# Crystals of space group Pnma: calculated volume per atom and density

The following values of volume per atom and density were obtained from PBEsol calculations in VASP for 14 crystals of space group Pnma. The mean atomic mass is given by the formula of each crystal and does not come from the calculations.

| crystal | volume per atom (Å³) | density (g/cm³) | mean atomic mass (u) |
|---|---|---|---|
| ZrIrSi | 15.8 | 10.91 | 103.84 |
| Bi | 32.8 | 10.57 | 208.98 |
| HfSi | 16.7 | 10.28 | 103.29 |
| RuMoP | 13.3 | 9.52 | 76.00 |
| Ni2Ge | 11.4 | 9.19 | 63.34 |
| Bi2S3 | 24.3 | 7.04 | 102.83 |
| NiSi | 11.8 | 6.10 | 43.39 |
| SnS | 23.4 | 5.34 | 75.38 |
| Sn2S3 | 23.3 | 4.75 | 66.72 |
| TiB | 10.4 | 4.68 | 29.34 |
| GeS | 19.6 | 4.44 | 52.34 |
| BaZrS3 | 24.4 | 4.41 | 64.95 |
| BaH2 | 17.9 | 4.32 | 46.45 |
| MgSi | 19.1 | 2.28 | 26.20 |

The highest density in the table belongs to ZrIrSi, at 10.91 g/cm³, and the lowest to MgSi, at 2.28 g/cm³. As a general tendency, the density is higher where the mean atomic mass is higher. An exception is found in BaZrS3 and NiSi: although the mean atomic mass of BaZrS3 is higher (64.95 u against 43.39 u), its density is lower than that of NiSi (4.41 g/cm³ against 6.10 g/cm³). The heavier atoms of BaZrS3 would by themselves raise its density. Its volume per atom, however, is 24.4 Å³, against 11.8 Å³ for NiSi, and this is what makes BaZrS3 the less dense of the two.